### A look at mean nearest-neighbour distance and density in crystals that contain niobium

For 7 crystals that contain niobium, the mean nearest-neighbour distance and density listed here come from calculations with PET-OMAD-S, carried out in UPET 0.3.1. Unlike the other columns, the mean atomic mass needs no calculation of this kind, since it comes straight from the formula.

| crystal | mean atomic mass (u) | mean nearest-neighbour distance (Å) | density (g/cm³) |
|---|---|---|---|
| Ta2Nb2VN5 (P-6m2) | 66.9 | 2.176 | 10.8 |
| Hf2Nb5N7 (C2/m) | 65.7 | 2.180 | 10.1 |
| NbMoAs4 (Cm) | 81.4 | 2.567 | 7.9 |
| NbVN2 (P-6) | 43.0 | 2.108 | 7.5 |
| Zr4HfTi2NbSi8 (Pm) | 59.8 | 2.543 | 6.1 |
| NbPS (Immm) | 52.0 | 2.452 | 5.5 |
| LiNb2AgO6 (R3) | 39.7 | 1.970 | 5.5 |

There is a general trend linking the two properties. Crystals whose mean nearest-neighbour distance is larger mostly have a mean atomic mass that is higher too. Not every crystal follows suit. Although Zr4HfTi2NbSi8 exceeds Ta2Nb2VN5 in mean nearest-neighbour distance, with 2.543 Å against 2.176 Å, its mean atomic mass of 59.8 u is lower than that of Ta2Nb2VN5, which is 66.9 u. Of all the crystals listed, NbMoAs4 has the largest mean nearest-neighbour distance, namely 2.567 Å, and LiNb2AgO6 the smallest, namely 1.970 Å.